The table lists maximum zone-centre phonon frequency without LO shift and density of states near the Fermi level for 8 crystals that contain arsenic. We compute all values with rev-vdW-DF2 in VASP.

```
crystal           max. phonon at Γ, no LO shift (cm⁻¹)  DOS within 0.2 eV of the Fermi level (states/eV per atom)
WAs2 (I4/mmm)                                   199.35                                                       0.70
Ga4As (P-43m)                                   238.99                                                       0.38
BSbAs2 (P-3m1)                                  770.41                                                       0.36
NaMg2As2 (R-3m)                                 297.99                                                       0.33
Al2B2AsN3 (Pmm2)                               1428.88                                                       0.22
NaAl2As2 (R-3m)                                 324.41                                                       0.19
SiPbAs2 (R3m)                                   417.95                                                       0.15
AlBAsN (P3m1)                                  1068.28                                                       0.13
```

WAs2 has the highest density of states near the Fermi level in the table, at 0.70 states/eV per atom, and AlBAsN the lowest, at 0.13 states/eV per atom. The table shows the density of states near the Fermi level mostly running against the maximum zone-centre phonon frequency without LO shift: higher maximum zone-centre phonon frequency without LO shift, lower density of states near the Fermi level.

Compare BSbAs2 with NaAl2As2: the maximum zone-centre phonon frequency without LO shift of BSbAs2 is higher (770.41 cm⁻¹ against 324.41 cm⁻¹), and still its density of states near the Fermi level is higher, at 0.36 states/eV per atom against 0.19 states/eV per atom. The comparison of Al2B2AsN3 with SiPbAs2 yields a further exception. Here Al2B2AsN3 shows the higher maximum zone-centre phonon frequency without LO shift, 1428.88 cm⁻¹ against 417.95 cm⁻¹ for SiPbAs2, and still its density of states near the Fermi level is higher, namely 0.22 states/eV per atom rather than 0.15 states/eV per atom. Among these crystals, 3 contain aluminium. Their density of states near the Fermi level averages 0.18 states/eV per atom, while the rest average 0.38 states/eV per atom.